### Crystals of space group R-3m compared by longitudinal speed of sound and elastic constant C44

The table lists longitudinal speed of sound and elastic constant C44 for 19 crystals of space group R-3m. All values were calculated with SevenNet-l3i5 in SevenNet 0.13.0.

| crystal | longitudinal speed of sound (km/s) | C44 (GPa) |
|---|---|---|
| Lu4Zn2CuIr | 3.24 | 23 |
| Al2Cu3Ru3 | 4.89 | 19 |
| Ru5Si4Ge | 6.20 | 59 |
| LiAlTe2 | 3.53 | 14 |
| Zr4NbN5 | 7.46 | 143 |
| Hf4VC5 | 6.37 | 181 |
| Nb2W3 | 4.71 | 60 |
| MnNiTe2 | 4.18 | 41 |
| La2HC | 3.83 | 22 |
| Mg3ZnO4 | 7.72 | 68 |
| Al2AsP | 6.06 | 47 |
| CdPbSe2 | 3.40 | 25 |
| Sn2SeO3 | 4.42 | 38 |
| Mn3Ni3Ge2 | 4.82 | 45 |
| BaPd4O8 | 4.51 | 16 |
| SrPbF4 | 4.20 | 31 |
| TiNbAl2Ru4 | 5.79 | 56 |
| Ir3Sn2S2 | 3.71 | 32 |
| Re2W3 | 4.84 | 81 |

The trend is positive. A higher elastic constant C44 usually comes with a higher longitudinal speed of sound. MnNiTe2 and Al2Cu3Ru3 form an exception. MnNiTe2 has a higher elastic constant C44 (41 GPa against 19 GPa). Its longitudinal speed of sound is lower all the same (4.18 km/s against 4.89 km/s).